Calculations with WC in GPAW gave the density, minimum direct gap and lattice parameter a of 6 crystals of space group P3m1 that contain oxygen. The table shows the results. The formula alone gives the mean atomic mass. No calculation is needed for it.

| crystal | density (g/cm³) | mean atomic mass (u) | minimum direct gap (eV) | a (Å) |
|---|---|---|---|---|
| LuScO3 | 7.593 | 53.58 | 3.9 | 3.464 |
| ScInO3 | 5.928 | 41.55 | 2.2 | 3.364 |
| YScO3 | 5.018 | 36.37 | 4.1 | 3.507 |
| MgZnO2 | 4.263 | 30.42 | 1.7 | 3.268 |
| LaLuO3 | 8.388 | 72.38 | 4.3 | 3.751 |
| LaScO3 | 5.673 | 46.37 | 3.8 | 3.681 |

The lattice parameter a ranges from 3.268 Å for MgZnO2 to 3.751 Å for LaLuO3. The minimum direct gap tends to follow the lattice parameter a. When the lattice parameter a is larger, the minimum direct gap is mostly larger. An exception is LaScO3. Its lattice parameter a of 3.681 Å is larger than the 3.464 Å of LuScO3. Its minimum direct gap of 3.8 eV is smaller than the 3.9 eV of LuScO3.